**Computed density of states near the Fermi level, work function and surface energy of films that contain strontium**

The table lists 8 films that contain strontium. For each one it gives the density of states near the Fermi level, work function and surface energy. All values were calculated with PBEsol in VASP.

```
crystal          crystal structure    film  DOS within 0.2 eV of the Fermi level (states/eV per atom)  work function (eV)  surface energy (J/m²)
SrMg2(10-10)              P6_3/mmc   5.6 Å                                                        0.9               2.769                    0.6
SrCaMg4(10-10)              P6_3mc  11.0 Å                                                        0.9               2.963                    0.6
SrPd2As2(100)               P4/nmm   6.6 Å                                                        0.7               4.066                    0.9
SrGaCu2(11-20)                R-3m   4.2 Å                                                        0.8               3.310                    1.0
SrLaPd4As4(010)               C2/m   8.6 Å                                                        0.5               3.894                    1.0
SrIn2(10-10)              P6_3/mmc   8.7 Å                                                        0.9               4.264                    1.1
SrNi2Ge2(101)               I4/mmm  11.5 Å                                                        0.7               4.409                    1.2
SrCo2Ge2(101)               I4/mmm   3.7 Å                                                        1.1               4.629                    1.4
```

At the top for work function stands SrCo2Ge2(101), with 4.629 eV. At the bottom stands SrMg2(10-10), with 2.769 eV. In most cases, the crystal with the higher surface energy also has the larger work function. SrGaCu2(11-20) and SrPd2As2(100) go against the trend. The surface energy is 1.0 J/m² for SrGaCu2(11-20) and 0.9 J/m² for SrPd2As2(100). But the work function is 3.310 eV for SrGaCu2(11-20) and 4.066 eV for SrPd2As2(100), so it is smaller for SrGaCu2(11-20).